Table contents: volume per atom and band gap of 12 crystals that contain gallium, from PBE+D3 calculations performed with CP2K 2026.2.

```
crystal	volume per atom (Å³)	band gap (eV)
AlGaBi2 (P-4m2)	32.69	0.00
AlGa2InBiSbAs2 (Pm)	28.56	0.00
Al3Ga3Sb4As2 (Pm)	27.65	0.00
GaIn2AsP2 (I-4m2)	25.14	0.27
GaIn2P3 (I-4m2)	24.18	0.66
GaIn3As3N (Pmm2)	23.85	0.00
Ga2InP3 (P3m1)	22.38	0.80
Ga2BAs3 (P3m1)	20.21	0.00
AlGa5PN5 (P3m1)	12.81	0.00
Lu2GaInO6 (R3)	12.66	2.51
LuGaIn2O6 (R3)	12.54	1.88
Ga3AlN4 (Pm)	11.40	2.24
```

The largest volume per atom is found for AlGaBi2, the smallest volume per atom for Ga3AlN4. Crystals with a larger band gap tend to have a smaller volume per atom.

Compared with AlGa5PN5, GaIn2P3 has a larger band gap (0.66 eV against 0.00 eV), while its volume per atom is larger (24.18 Å³ against 12.81 Å³). Averaged over the 3 crystals that contain nitrogen, the volume per atom is 16.02 Å³. The other crystals average 22.89 Å³.